### Calculated density of states near the Fermi level, Fermi velocity and volume per atom of crystals of space group C2/m

Calculations with PBEsol, carried out in GPAW 26.7.0, gave the density of states near the Fermi level, Fermi velocity and volume per atom of 7 crystals of space group C2/m shown in the table.

| crystal | DOS within 0.2 eV of the Fermi level (states/eV per atom) | mean Fermi velocity (×10⁵ m/s) | volume per atom (Å³) |
|---|---|---|---|
| AlPb | 0.44 | 11.3 | 23.845 |
| Hf2SiGe | 0.43 | 4.9 | 17.717 |
| MgCuS2 | 0.42 | 4.6 | 16.971 |
| AlGa | 0.39 | 12.9 | 16.942 |
| Cu2AgPt | 0.37 | 7.1 | 13.880 |
| NiCu2Pt | 0.62 | 4.5 | 12.170 |
| V2H | 0.72 | 3.4 | 9.379 |

In most cases, a higher density of states near the Fermi level was accompanied by a lower Fermi velocity. The trend was broken by AlPb and MgCuS2: although the density of states near the Fermi level was higher for AlPb (0.44 states/eV per atom) than for MgCuS2 (0.42 states/eV per atom), the Fermi velocity of AlPb was higher, at 11.3 ×10⁵ m/s against 4.6 ×10⁵ m/s. The highest density of states near the Fermi level in the set belonged to V2H, at 0.72 states/eV per atom, while Cu2AgPt had the lowest density of states near the Fermi level, at 0.37 states/eV per atom.